Tabulated Young's modulus, elastic constant C33 and basal-plane product of resistivity and mean free path for crystals of space group P4/nmm that contain germanium

For 7 crystals of space group P4/nmm that contain germanium, the Young's modulus, elastic constant C33 and basal-plane product of resistivity and mean free path were computed with VASP using PBEsol. The values are collected in the table below.

| crystal | Young's modulus (GPa) | C33 (GPa) | basal-plane product of resistivity and mean free path (×10⁻¹⁶ Ω m²) |
|---|---|---|---|
| WSiGe | 400.75 | 440.8 | 49.535 |
| NiPtGe | 114.90 | 351.5 | 26.340 |
| VSiGe | 292.46 | 328.9 | 11.319 |
| ZrTiGe | 110.87 | 277.8 | 14.254 |
| MoSiGe | 385.87 | 419.1 | 60.222 |
| HfTiGe | 117.85 | 278.3 | 11.901 |
| TaSiGe | 283.16 | 339.6 | 12.312 |

Crystals with a larger basal-plane product of resistivity and mean free path tend to have a higher elastic constant C33 as well. Counter to this trend, the basal-plane product of resistivity and mean free path of ZrTiGe (14.254 ×10⁻¹⁶ Ω m²) is larger than that of VSiGe (11.319 ×10⁻¹⁶ Ω m²), and yet the elastic constant C33 of ZrTiGe (277.8 GPa) is lower than that of VSiGe (328.9 GPa).